The densities of states near the Fermi level of crystals that contain silicon

The densities of states near the Fermi level of 9 crystals that contain silicon were calculated with SCAN by means of VASP. The values are reported in the table below. All calculations were performed on structures that had been relaxed with PBEsol beforehand. The mean atomic mass is included for comparison. It is obtained from the formula rather than from the calculations.

| crystal | structure | DOS within 0.2 eV of the Fermi level (states/eV per atom) | mean atomic mass (u) |
|---|---|---|---|
| Si4GeC5 | R3m | 0.17 | 24.50 |
| Nb2Si3C5 | R3m | 0.19 | 33.01 |
| CoRuSi4 | R-3m | 0.32 | 45.39 |
| Co2NiPtSi4 | Pm | 0.20 | 60.50 |
| NiPtSi4 | R-3m | 0.31 | 61.02 |
| Co2PtIrSi4 | Pm | 0.22 | 77.19 |
| Co3PtSiGe3 | Pm | 0.36 | 77.23 |
| Pd2SiGe | Pmn2_1 | 0.27 | 78.39 |
| Ta3Si | Pm-3n | 1.01 | 142.73 |

The highest density of states near the Fermi level in the table is found for Ta3Si (1.01 states/eV per atom), and the lowest density of states near the Fermi level for Si4GeC5 (0.17 states/eV per atom). The density of states near the Fermi level and the mean atomic mass are broadly related in the same sense, a higher density of states near the Fermi level usually going with a higher mean atomic mass. Comparison of CoRuSi4 with Co2PtIrSi4 shows a departure from this pattern. The density of states near the Fermi level of CoRuSi4 is higher (0.32 states/eV per atom compared with 0.22 states/eV per atom), whereas its mean atomic mass is lower (45.39 u compared with 77.19 u).